The table below lists the work function and density of states near the Fermi level of 7 films with (10-10) faces, all calculated with PBE in CP2K 2026.2. Before these calculations, each structure was relaxed with another method, PBEsol.

```
crystal          crystal structure                     film  work function (eV)  DOS within 0.2 eV of the Fermi level (states/eV per atom)
Hf(10-10)                        –  11 Å, Hf at the surface                 4.0                                                      1.267
CoSn(10-10)                 P6/mmm                   16.6 Å                 4.2                                                      0.712
PdBi(10-10)              NiAs type                   14.7 Å                 4.2                                                      0.590
ZrTaC2(10-10)                 R-3m                    5.6 Å                 4.1                                                      0.547
PtTe(10-10)              NiAs type                    7.3 Å                 4.5                                                      0.523
TaNbN2(10-10)                P-3m1                   10.0 Å                 4.3                                                      0.375
CoNi2Si6(10-10)              P-3m1                   13.0 Å                 4.7                                                      0.308
```

The work function and the density of states near the Fermi level are broadly linked in an inverse way, in that crystals with a larger work function mostly show a lower density of states near the Fermi level. One exception is CoSn(10-10). Its work function of 4.2 eV is larger than the 4.1 eV of ZrTaC2(10-10), but its density of states near the Fermi level, at 0.712 states/eV per atom, is higher than that of ZrTaC2(10-10), at 0.547 states/eV per atom. No crystal here exceeds Hf(10-10) in density of states near the Fermi level, which reaches 1.267 states/eV per atom, and none falls below CoNi2Si6(10-10), at 0.308 states/eV per atom.